## Worked example: change in volume per atom, distance to the site's neighbours and substitution energy of point defects in crystals that contain zirconium

We start from 17 point defects in crystals that contain zirconium. For each of them the table gives the change in volume per atom, distance to the site's neighbours and substitution energy, calculated at the PBE+D3(BJ) level with VASP 6.6.1.

\begin{tabular}{lrrrrr}
\hline
crystal & crystal structure & defect & change in volume (\%) & mean distance to neighbours (Å) & substitution energy (eV) \\
\hline
ZrHf2Se4S2 & Cm & N-doped, cell of 27 atoms & -1.964 & 2.05 & 0.747 \\
ZrNCl & R-3m & O-doped, cell of 24 atoms & -0.915 & 2.40 & 1.035 \\
ZrHfTeS3 & P3m1 & V-doped, cell of 24 atoms & -3.212 & 2.43 & 3.129 \\
ZrHfS4 & P-3m1 & Al-doped, cell of 24 atoms & -2.441 & 2.44 & 3.104 \\
ZrCl3 & P6\_3/mcm & Ta-doped, cell of 24 atoms & -1.605 & 2.48 & 2.995 \\
ZrPtS4 & P3m1 & Nb-doped, cell of 24 atoms & -2.318 & 2.48 & 1.783 \\
ZrSn2Se2S4 & P3m1 & Hf-doped, cell of 36 atoms & -0.030 & 2.61 & -0.026 \\
ZrTiSe2S2 & Pm & Cl-doped, cell of 24 atoms & 0.723 & 2.64 & -0.462 \\
ZrHfTi2Se8 & P2/m & As-doped, cell of 24 atoms & -1.353 & 2.67 & 1.729 \\
ZrHfSe2S2 & P-3m1 & Cl-doped, cell of 24 atoms & -0.002 & 2.68 & -0.232 \\
ZrHf3Se8 & P-3m1 & Cl-doped, cell of 36 atoms & -0.537 & 2.69 & -0.472 \\
ZrTiS4 & P-3m1 & As-doped, cell of 24 atoms & -1.432 & 2.70 & 2.471 \\
ZrSnS4 & P-3m1 & As-doped, cell of 36 atoms & 0.420 & 2.73 & 2.135 \\
ZrSe2 & CdI2 type & Sn-doped, cell of 27 atoms & 0.731 & 2.74 & 3.468 \\
Zr2Te2SeS & P3m1 & Br-doped, cell of 24 atoms & -0.705 & 2.82 & -1.275 \\
ZrHf2TaSe8 & P2/m & La-doped, cell of 24 atoms & 3.851 & 2.86 & 0.773 \\
ZrTe2 & CdI2 type & I-doped, −0.75\% biaxial strain in the (0001) plane, cell of 27 atoms & 0.628 & 2.94 & -0.460 \\
\hline
\end{tabular}

The distance to the site's neighbours ranges from 2.05 Å for N-doped ZrHf2Se4S2 to 2.94 Å for I-doped ZrTe2. Compare the distance to the site's neighbours with the change in volume per atom: where one is larger, the other is usually larger too. Compare Br-doped Zr2Te2SeS with Cl-doped ZrTiSe2S2. Although Br-doped Zr2Te2SeS has the larger distance to the site's neighbours of the two (2.82 Å against 2.64 Å), its change in volume per atom of -0.705 % is smaller than the 0.723 % of Cl-doped ZrTiSe2S2. These are neutral defects. The energies assume that atoms are exchanged with the pure elements.